Point defects in crystals that contain oxygen: maximum gap near the Fermi level and defect formation energy

The table below lists the calculated maximum gap near the Fermi level and defect formation energy of 14 point defects in crystals that contain oxygen. All values were obtained with PBEsol in VASP.

```
crystal	crystal structure	defect	max. gap near the Fermi level (eV)	defect formation energy (eV)
Nb2SeCO2	P2_1	Nb vacancy (next to 1 C and 3 O), cell of 23 atoms	0.31	4.45
Ba2TiSnO6	Amm2	O vacancy (next to 1 Sn and 1 Ti), cell of 39 atoms	1.47	4.36
Ba2SrWO6	R-3	W-on-Ba antisite, cell of 30 atoms	1.49	6.50
Li2NbBiO6	R3	Nb-on-Bi antisite, cell of 40 atoms	1.81	-7.31
ZrHf2TiO8	I-4	Ti interstitial, cell of 25 atoms	2.29	1.25
MgGa2O4	Imma	Ga-on-Mg antisite, cell of 28 atoms	2.42	3.40
V2ZnO6	C2	Zn vacancy, cell of 35 atoms	2.53	6.36
MgZnO2	R-3m	Mg-on-Zn antisite, cell of 52 atoms	2.66	-2.91
Sr2TaAlO6	Fm-3m	Li interstitial, cell of 41 atoms	3.57	2.61
Zr3HfO8	I-42m	Zr vacancy (site 1 of 2), cell of 23 atoms	3.69	16.88
ScAlGa2O6	R3	Al-on-Sc antisite, cell of 40 atoms	3.78	1.32
LiAlO2	P4_12_12	O interstitial, cell of 33 atoms	3.84	1.47
SiO2	C2	O vacancy (site 2 of 5), cell of 35 atoms	4.69	5.53
Mg2SiO4	Imma	Mg vacancy (site 2 of 3), cell of 27 atoms	4.73	8.90
```

- Comparing the defect formation energy with the maximum gap near the Fermi level across the table reveals no consistent pattern.
- The maximum gap near the Fermi level ranges from 0.31 eV for the Nb vacancy in Nb2SeCO2 to 4.73 eV for the Mg vacancy in Mg2SiO4.
- Averaged over the 3 crystals that contain aluminium, the maximum gap near the Fermi level is 3.73 eV. For the remaining crystals the average is 2.55 eV.

All defects considered are neutral. Their energies are given for atoms exchanged with the pure elements.